We calculated the change in volume per atom, substitution energy and distance to the site's neighbours of 9 germanium-doped crystals with PET-OMat-S, using UPET, and collected the results in the table below.

```
crystal,crystal structure,defect,change in volume (%),substitution energy (eV),mean distance to neighbours (Å)
Al5BN6,R3,"Ge-doped, cell of 48 atoms",2.305,1.1,1.884
Al3Sb2P,I-4m2,"Ge-doped, cell of 30 atoms",1.140,1.3,2.528
FeSi,CsCl type,"Ge-doped, cell of 32 atoms",0.944,1.3,2.418
MgSe,wurtzite,"Ge-doped, cell of 48 atoms",0.691,4.5,2.684
GaAlAs2,P2/m,"Ge-doped, cell of 32 atoms",0.112,0.6,2.469
Ti2NbAl12Mo,Pmmm,"Ge-doped, cell of 32 atoms",0.069,0.1,2.806
AlFe3,Fm-3m,"Ge-doped, cell of 32 atoms",-0.342,0.2,2.460
Nb3Sn,Pm-3n,"Ge-doped, cell of 32 atoms",-1.066,-0.4,2.898
Sn,diamond,"Ge-doped, cell of 32 atoms",-1.188,0.2,2.732
```

As a rule of thumb for this table, the larger the change in volume per atom, the higher the substitution energy, although the trend is not strict. For Ge-doped Al5BN6 against Ge-doped MgSe it works the other way: the larger change in volume per atom belongs to Ge-doped Al5BN6 (2.305 % against 0.691 %), but the substitution energy of Ge-doped Al5BN6 is lower (1.1 eV against 4.5 eV).

For the defects, we take the neutral charge state and measure energies against the pure elements as the source and sink of atoms.